# Mean nearest-neighbour distance and density of crystals of space group I4/mmm that contain silicon from calculation

In a series of SevenNet 0.13.0 calculations with SevenNet-l3i5, the mean nearest-neighbour distance and density were determined for 16 crystals of space group I4/mmm that contain silicon, and the table summarizes the outcome. The column giving the mean atomic mass is determined by the formula of each crystal rather than by the calculations.

| crystal | mean nearest-neighbour distance (Å) | density (g/cm³) | mean atomic mass (u) |
|---|---|---|---|
| Ca2SiO4 | 1.96 | 3.74 | 24.61 |
| CaCu2Si2 | 2.53 | 4.55 | 44.67 |
| CoNi4Si10 | 2.33 | 4.81 | 38.30 |
| CoNi3Si8 | 2.33 | 4.84 | 38.31 |
| CoNi2Si6 | 2.33 | 4.86 | 38.31 |
| Co3NiSi8 | 2.32 | 4.95 | 38.35 |
| NbSi2 | 2.66 | 5.65 | 49.69 |
| YFe2Si2 | 2.43 | 5.68 | 51.35 |
| LaMn2Si2 | 2.54 | 5.91 | 60.99 |
| MoSi2 | 2.60 | 6.19 | 50.71 |
| Cd2SiO4 | 1.94 | 6.94 | 45.27 |
| LaPd2Si2 | 2.63 | 7.31 | 81.58 |
| SiGe2SnPb8 | 3.08 | 8.52 | 162.47 |
| SiPb2O4 | 2.05 | 8.76 | 72.35 |
| TaSi2 | 2.67 | 9.04 | 79.04 |
| LaPt2Si2 | 2.64 | 10.47 | 117.05 |

The mean nearest-neighbour distance of SiGe2SnPb8, 3.08 Å, is the largest in the set, whereas that of Cd2SiO4, 1.94 Å, is the smallest. The mean atomic mass and the mean nearest-neighbour distance broadly rise together: crystals whose mean atomic mass is higher usually also have a larger mean nearest-neighbour distance. Not all crystals follow the trend, as SiPb2O4 and CaCu2Si2 show. The mean atomic mass is higher for SiPb2O4 (72.35 u versus 44.67 u), but the mean nearest-neighbour distance of SiPb2O4, 2.05 Å, is smaller than that of CaCu2Si2, 2.53 Å. A close match in mean atomic mass between CaCu2Si2 and Cd2SiO4, 44.67 u compared with 45.27 u, does not carry over to the mean nearest-neighbour distance, which is 2.53 Å for the former and 1.94 Å for the latter.